All values in the table were calculated with PBE using VASP. They cover the density and volume per atom of 9 crystals that contain magnesium.

| crystal | density (g/cm³) | volume per atom (Å³) |
|---|---|---|
| MgF2 (rutile) | 3.1 | 11.25 |
| MgRe (WC type) | 10.9 | 16.03 |
| MgNi5Te6 (P-3m1) | 7.6 | 19.84 |
| Mg3PtCl (Pm-3m) | 4.9 | 20.45 |
| MgZn4O (P4mm) | 4.0 | 20.79 |
| MgS3 (P-6m2) | 2.4 | 21.28 |
| Mg2Cl (Pnnm) | 2.0 | 23.73 |
| MgTe5 (P-62m) | 6.0 | 30.58 |
| MgTl2 (cubic Laves) | 7.7 | 30.96 |

Sorting by density leaves the volume per atom without a recognizable pattern. The density follows from the mean atomic mass (u) over the volume per atom (Å³), times 1.6605 for g/cm³.